# The net spin moment per atom, mean nearest-neighbour distance and density of crystals that contain manganese

We calculated the net spin moment per atom, mean nearest-neighbour distance and density for 14 crystals that contain manganese with PBEsol in Quantum ESPRESSO 7.5. The results are given in the table. Unlike the other columns, the mean atomic mass was not calculated but taken from the chemical formula.

| crystal | structure | net moment per atom (μB) | mean atomic mass (u) | mean nearest-neighbour distance (Å) | density (g/cm³) |
|---|---|---|---|---|---|
| Mn2FePd | P4/mmm | 1.970 | 68 | 2.492 | 9.03 |
| MnFeNiPt | Cmmm | 1.693 | 91 | 2.528 | 12.18 |
| MnFe3NiPd | Pm | 1.593 | 65 | 2.412 | 9.23 |
| MnFe2Ni3 | P2/m | 1.490 | 57 | 2.449 | 8.79 |
| MgMnO2 | R-3m | 1.250 | 28 | 2.142 | 4.58 |
| Mn2Cu2SbAs | P4mm | 1.200 | 72 | 2.551 | 7.88 |
| Mn6AlCuC2 | P4/mmm | 1.036 | 44 | 2.037 | 6.88 |
| Mn2CdSnO6 | P-3m1 | 0.769 | 44 | 1.951 | 6.16 |
| MnP2O6 | P-31m | 0.556 | 24 | 1.762 | 4.29 |
| BaMn2P2 | I4/mmm | 0.545 | 62 | 2.453 | 5.76 |
| MnNi2Pd3Ge3 | Amm2 | 0.431 | 79 | 2.460 | 9.53 |
| CsMnCl3 | R3m | 0.333 | 59 | 2.705 | 3.69 |
| Mg2MnB6 | C2/m | 0.263 | 19 | 1.941 | 3.56 |
| MnAl4Co2Ni | P4/mmm | 0.130 | 42 | 2.469 | 6.08 |

On the whole, the mean nearest-neighbour distance was larger where the mean atomic mass was higher. One exception was MnNi2Pd3Ge3. Its mean atomic mass of 79 u was higher than the 59 u of CsMnCl3, but its mean nearest-neighbour distance of 2.460 Å was smaller than the 2.705 Å of CsMnCl3. The comparison of MnFe3NiPd and MnAl4Co2Ni gave a further exception. For MnFe3NiPd the mean atomic mass came out higher, at 65 u against 42 u, and the mean nearest-neighbour distance came out smaller, at 2.412 Å against 2.469 Å. In this set, the mean nearest-neighbour distance ranged from 1.762 Å for MnP2O6 to 2.705 Å for CsMnCl3.

Calculations of this kind did not show whether all of these crystals can be made, and some of them exist only on paper.